**Overview of crystals that contain selenium with calculated maximum atomic spin moment and band gap on the k-point mesh**

The table lists the maximum atomic spin moment and band gap on the k-point mesh of 9 crystals that contain selenium, calculated with r2SCAN in VASP. A relaxation with PBE+U precedes these calculations and supplies the crystal structures. Zero stands for any gap under 0.1 eV. The mean atomic mass in the table follows from the formula and is not a calculated result.

| crystal | mean atomic mass (u) | max. spin moment of an atom (μB) | gap on the k-point mesh (eV) |
|---|---|---|---|
| V2SeO4F2 (Imma) | 31.43 | 1.86 | 0.6 |
| Na2FeSe2O8 (C2/c) | 29.83 | 3.68 | 0.6 |
| CoSeO4F (C2/c) | 31.56 | 3.09 | 0.8 |
| Zn2CoSe2O9 (P2_1/m) | 35.12 | 2.66 | 0.8 |
| CsMnSe2O8 (C2) | 39.48 | 3.79 | 1.1 |
| Ni3SeO6 (P2_1/c) | 35.10 | 1.66 | 1.2 |
| LiFeSe2O8 (C2/m) | 29.06 | 4.17 | 1.4 |
| MnSeO4 (Pnma) | 32.98 | 4.56 | 1.5 |
| Rb2MnSe2O6 (R-3m) | 43.62 | 4.58 | 3.4 |

Averaged over the 3 crystals that contain manganese, the band gap on the k-point mesh is 2.0 eV, compared with 0.9 eV for the rest. In general, the maximum atomic spin moment rises with the band gap on the k-point mesh, although not in every case. Counter to this tendency, the maximum atomic spin moment of Ni3SeO6 (1.66 μB) is smaller than that of Na2FeSe2O8 (3.68 μB), even though the band gap on the k-point mesh of Ni3SeO6 is larger (1.2 eV vs 0.6 eV).